## Mean nearest-neighbour distance, formation energy and band gap for crystals of space group R-3m that contain sulfur

We calculated the mean nearest-neighbour distance, formation energy and band gap of 6 crystals of space group R-3m that contain sulfur. The method was AM05, and the program was VASP. The results are in the table. The mean atomic mass came from the formula alone, not from the calculations.

| crystal | mean nearest-neighbour distance (Å) | formation energy (eV/atom) | mean atomic mass (u) | band gap (eV) |
|---|---|---|---|---|
| BePbS2 | 2.5204 | −0.343 | 70.08 | 0.000 |
| CdHgS2 | 2.7165 | −0.193 | 94.28 | 0.000 |
| Pb7Se3S4 | 2.9870 | −0.520 | 129.68 | 0.263 |
| ZrSn3S8 | 2.5731 | −0.597 | 58.65 | 0.636 |
| CdPbS2 | 2.7865 | −0.464 | 95.93 | 0.779 |
| MgPbS2 | 2.7229 | −0.877 | 73.91 | 0.795 |

Formation energy and band gap tended to move in opposite directions. A higher formation energy usually came with a smaller band gap. Compare CdPbS2 with Pb7Se3S4. The formation energy of CdPbS2 was −0.464 eV/atom, that of Pb7Se3S4 was −0.520 eV/atom. The band gap came to 0.779 eV and 0.263 eV. So the band gap of CdPbS2 was larger, against the tendency. The highest formation energy belonged to CdHgS2. It came to −0.193 eV/atom. The lowest belonged to MgPbS2, at −0.877 eV/atom.